CP2K was used with PBE+D3 for all entries. The table holds bulk modulus, minimum direct gap and elastic constant C13. It covers 11 crystals of space group P4/mmm.

| crystal | bulk modulus (GPa) | minimum direct gap (eV) | C13 (GPa) |
|---|---|---|---|
| GaAlN2 | 240.49 | 2.1 | 166.0 |
| LiAgBrCl | 38.50 | 3.3 | 27.6 |
| CaLi4Se2I2 | 26.32 | 2.5 | 19.3 |
| Li4PbSe2I2 | 25.55 | 0.8 | 17.2 |
| SrLi4Se2I2 | 25.12 | 2.2 | 16.4 |
| BaLi4Se2I2 | 23.44 | 1.4 | 13.0 |
| K4HF3 | 24.86 | 4.2 | 11.0 |
| Cs2IBr | 11.72 | 3.6 | 5.5 |
| Rb2IBr | 12.94 | 3.3 | 4.5 |
| K4HI3 | 11.70 | 3.4 | 3.9 |
| K2IBr | 14.29 | 3.3 | 3.2 |

The bulk modulus and the elastic constant C13 tend to rise together. A higher bulk modulus usually comes with a higher elastic constant C13. Some crystals may not follow. K2IBr and Cs2IBr break this trend. K2IBr has the higher bulk modulus of the two, 14.29 GPa against 11.72 GPa. Yet its elastic constant C13 is lower: 3.2 GPa against 5.5 GPa.

Among these crystals, GaAlN2 has the highest bulk modulus. K4HI3 has the lowest one. Here the bulk modulus drops steadily: CaLi4Se2I2 26.32 GPa, SrLi4Se2I2 25.12 GPa, BaLi4Se2I2 23.44 GPa. The only change is one element, going down its group. 8 of the crystals contain iodine. Their mean bulk modulus is 18.89 GPa. For the others it is 101.28 GPa.